## Calculated longitudinal speed of sound, transverse speed of sound and bulk modulus of crystals that contain tin

Listed: 16 crystals that contain tin, with their longitudinal speed of sound, transverse speed of sound and bulk modulus from rigid-ion Morse calculations in LAMMPS.

```
crystal               structure  longitudinal speed of sound (km/s)  transverse speed of sound (km/s)  bulk modulus (GPa)
Ti2GeSnO8                   P-1                               8.738                             4.968              236.58
Si2GeSnO8                  C2/m                               9.128                             4.940              279.41
SiGe2SnO8                  C2/c                               8.800                             4.902              271.32
Zr3SnO8                     R-3                               8.576                             4.766              270.43
Zr4TiSn3O16                Pmm2                               8.239                             4.449              240.40
Mg2TiSnO6                    R3                               7.358                             3.963              155.98
Zn4SiGeSn2O12                R3                               7.310                             3.944              214.00
Ca2TiSnO6                    R3                               7.271                             3.926              143.06
SrSnO3         cubic perovskite                               6.671                             3.849              155.17
BaSrTiSnO6               P4/nmm                               6.713                             3.801              159.81
BaSrTiSnO6             P4_2/mmc                               6.708                             3.793              159.92
Ba2CaSn3O9               P4/mmm                               6.458                             3.694              155.15
Ba2SrCaSn4O12            I4/mmm                               6.136                             3.224              155.11
Mg2SnO4                  spinel                               6.723                             3.220              148.42
Mg2Zn2SiSnO8               Imm2                               6.591                             3.216              150.31
Mg4ZrSnO8                 F-43m                               6.662                             2.765              147.79
```

The bulk modulus tends to be higher where the transverse speed of sound is higher. Counterexample: Ca2TiSnO6 and Ba2CaSn3O9. Transverse speed of sound: 3.926 km/s and 3.694 km/s. Bulk modulus: 143.06 GPa and 155.15 GPa. So Ca2TiSnO6 has the higher transverse speed of sound and yet the lower bulk modulus. Si2GeSnO8 has the highest bulk modulus in the table, 279.41 GPa, and Ca2TiSnO6 the lowest, 143.06 GPa. Mg2TiSnO6 and Zn4SiGeSn2O12 have nearly the same transverse speed of sound (3.963 km/s and 3.944 km/s) but clearly different bulk moduli: 155.98 GPa and 214.00 GPa.